The table lists the maximum shift of a host atom, outward shift of the neighbours and defect formation energy of 7 silicon vacancies, all calculated with PET-OMAD-S+D3(BJ) in UPET.

| crystal | crystal structure | defect | max. shift of a host atom (Å) | mean outward shift of neighbours (Å) | defect formation energy (eV) |
|---|---|---|---|---|---|
| SiC | zinc blende | Si vacancy, cell of 53 atoms | 0.13 | 0.1 | 8.0 |
| Si4GeC5 | R3m | Si vacancy (site 3 of 4), cell of 39 atoms | 0.23 | 0.2 | 8.0 |
| Si7SnC8 | Cm | Si vacancy (site 5 of 7), cell of 31 atoms | 0.76 | 0.4 | 7.6 |
| HfPtSi | half-Heusler | Si vacancy, cell of 23 atoms | 0.06 | 0.1 | 4.4 |
| RuSi | P2_13 | Si vacancy, cell of 31 atoms | 0.09 | 0.0 | 2.0 |
| MoSi2 | P6_222 | Si vacancy, cell of 26 atoms | 0.15 | 0.0 | 0.8 |
| IrSi | P2_13 | Si vacancy, cell of 31 atoms | 0.12 | 0.0 | 0.6 |

The outward shift of the neighbours and the defect formation energy mostly go up together in this table. The Si vacancy in Si7SnC8 and the Si vacancy in SiC break the tendency. The outward shift of the neighbours is larger for the Si vacancy in Si7SnC8 (0.4 Å, against 0.1 Å), while the defect formation energy is lower for the Si vacancy in Si7SnC8 (7.6 eV, against 8.0 eV). Splitting the table, we find a mean defect formation energy of 7.9 eV among the 3 crystals that contain carbon and 2.0 eV among the remaining ones.

The defects are neutral, and their energies refer to atoms exchanged with the pure elements.